For 7 films that contain cerium I computed the work function, surface energy, density of states near the Fermi level and mean nearest-neighbour distance using PBE as implemented in VASP 6.6.1. The values are collected below.

```
crystal          crystal structure    film  work function (eV)  surface energy (J/m²)  DOS within 0.2 eV of the Fermi level (states/eV per atom)  mean nearest-neighbour distance (Å)
CeFeSi(100)                 P4/nmm   6.1 Å                3.16                   1.41                                                      1.383                                2.448
CeSn3(111)              Cu3Au type  10.9 Å                3.77                   0.59                                                      1.782                                3.233
CeNi2SiGe(100)                I4mm   8.2 Å                3.90                   1.51                                                      1.787                                2.411
CePtSi2(001)                  Cmcm   6.4 Å                3.96                   1.28                                                      1.876                                2.573
Ce2BiO2(101)                I4/mmm   7.7 Å                2.25                   0.80                                                      2.073                                2.459
Ce2Al2SiGe(010)               Imm2   4.2 Å                3.21                   1.15                                                      2.344                                2.651
CeSi(001)                     Pnma   5.9 Å                2.96                   1.17                                                      3.132                                2.690
```

CeNi2SiGe(100) has the highest surface energy in the table, 1.51 J/m², and CeSn3(111) the lowest, 0.59 J/m². As a rule, a larger mean nearest-neighbour distance goes with a lower surface energy in this table. An exception I find is CeSi(001), whose mean nearest-neighbour distance (2.690 Å) is larger than that of Ce2BiO2(101) (2.459 Å) while its surface energy (1.17 J/m²) is higher than that of Ce2BiO2(101) (0.80 J/m²). A similar mean nearest-neighbour distance does not mean a similar surface energy here: CeFeSi(100) has 2.448 Å and 1.41 J/m², Ce2BiO2(101) has 2.459 Å and 0.80 J/m².